The following data cover 12 crystals that contain nitrogen. For each, the table gives the band gap, maximum zone-centre phonon frequency without LO shift, mean nearest-neighbour distance and formation energy, calculated with LDA in CP2K.

| crystal | structure | band gap (eV) | max. phonon at Γ, no LO shift (cm⁻¹) | mean nearest-neighbour distance (Å) | formation energy (eV/atom) |
|---|---|---|---|---|---|
| B2SbN3 | P6_3/mcm | 0.145 | 1197.59 | 1.5630 | −0.5416 |
| AlBN2 | R3m | 3.123 | 1037.40 | 1.6299 | −1.3401 |
| Si2N2O | Cmc2_1 | 5.939 | 1059.90 | 1.6573 | −1.9638 |
| GaBAsN | R3m | 0.000 | 929.89 | 1.7803 | −0.4293 |
| ScAlN2 | P3m1 | 3.253 | 667.32 | 1.9220 | −1.8286 |
| Al2GaInN4 | P-4m2 | 1.909 | 775.19 | 1.9261 | −1.0941 |
| GaInAsN | Cm | 0.000 | 628.67 | 2.1277 | −0.1293 |
| Ga3P2N | P3m1 | 0.000 | 585.73 | 2.1419 | −0.3244 |
| Ga3SbPN | P3m1 | 0.000 | 576.13 | 2.1991 | −0.0885 |
| YSc2InN4 | I-4m2 | 0.599 | 520.24 | 2.2189 | −1.6883 |
| In4AsN3 | P-43m | 0.000 | 482.67 | 2.2382 | −0.0226 |
| In6As5N | P31m | 0.000 | 494.72 | 2.4183 | −0.1557 |

Broadly, the mean nearest-neighbour distance moves against the maximum zone-centre phonon frequency without LO shift: a higher maximum zone-centre phonon frequency without LO shift mostly goes with a smaller mean nearest-neighbour distance. Si2N2O and AlBN2 show an exception. The maximum zone-centre phonon frequency without LO shift is higher for Si2N2O (1059.90 cm⁻¹, against 1037.40 cm⁻¹ for AlBN2), yet the mean nearest-neighbour distance of Si2N2O is larger: 1.6573 Å against 1.6299 Å. Of the crystals listed, 3 contain boron. Their mean maximum zone-centre phonon frequency without LO shift is 1054.96 cm⁻¹, while that of the others is 643.40 cm⁻¹.